Mean nearest-neighbour distance, formation energy, transverse speed of sound and lattice parameter c of crystals of space group Fmm2 that contain germanium

Each row of the table belongs to one of 7 crystals of space group Fmm2 that contain germanium and gives mean nearest-neighbour distance, formation energy, transverse speed of sound and lattice parameter c, calculated with SevenNet-l3i5 in SevenNet.

```
crystal        mean nearest-neighbour distance (Å)  formation energy (eV/atom)  transverse speed of sound (km/s)  c (Å)
W3SiGe5                                      2.683                     -0.0222                              2.71   8.18
W3Si2Ge4                                     2.666                     -0.0833                              2.87   8.10
W3Si4Ge2                                     2.645                     -0.2156                              3.03   7.99
V4Co2Ni2SiGe3                                2.361                     -0.3177                              2.29  11.11
ZnAg2GeSe2S2                                 2.401                     -0.3339                              1.70  12.42
V4Co2Ni2Si3Ge                                2.334                     -0.3763                              2.68  11.01
Li2ZnGeSe2S2                                 2.352                     -0.8230                              2.14  11.73
```

The transverse speed of sound is highest for W3Si4Ge2 (3.03 km/s) and lowest for ZnAg2GeSe2S2 (1.70 km/s). The order by transverse speed of sound is the exact reverse of the order by lattice parameter c.